The table below lists the lattice parameter a, formation energy and Poisson's ratio of 14 crystals of space group P31m that contain nitrogen, calculated with PBEsol in the unnamed code.

```
crystal        a (Å)  formation energy (eV/atom)  Poisson's ratio
Ga6P5N         6.444                     -0.3702           0.2512
Al5GaN6        5.410                     -1.3229           0.2546
Al6PN5         5.605                     -1.2080           0.2642
Sc3Al3Ga5BN12  5.513                     -1.0158           0.3316
In6As5N        7.202                     -0.1108           0.3120
B6PN5          4.614                     -0.8682           0.1414
ScIn5N6        6.110                     -0.2814           0.3371
Zr2TiZn3N6     5.541                     -0.9795           0.3158
Sc3Al3In5BN12  5.776                     -0.7548           0.3280
GaIn5N6        6.023                     -0.0822           0.3158
Al2Ga3InN6     5.569                     -0.7752           0.2693
In5BN6         5.840                     -0.0598           0.3083
Ga6PN5         5.701                     -0.4531           0.2628
ZrTi2Zn3N6     5.415                     -0.9467           0.3615
```

The lowest formation energy is obtained for Al5GaN6 (-1.3229 eV/atom) and the highest formation energy for In5BN6 (-0.0598 eV/atom). On the whole, formation energy increases along with lattice parameter a: where the lattice parameter a is larger, the formation energy is usually higher too. An exception is found for Al6PN5 and B6PN5: Al6PN5 has the larger lattice parameter a of the two (5.605 Å against 4.614 Å), yet its formation energy is lower (-1.2080 eV/atom against -0.8682 eV/atom).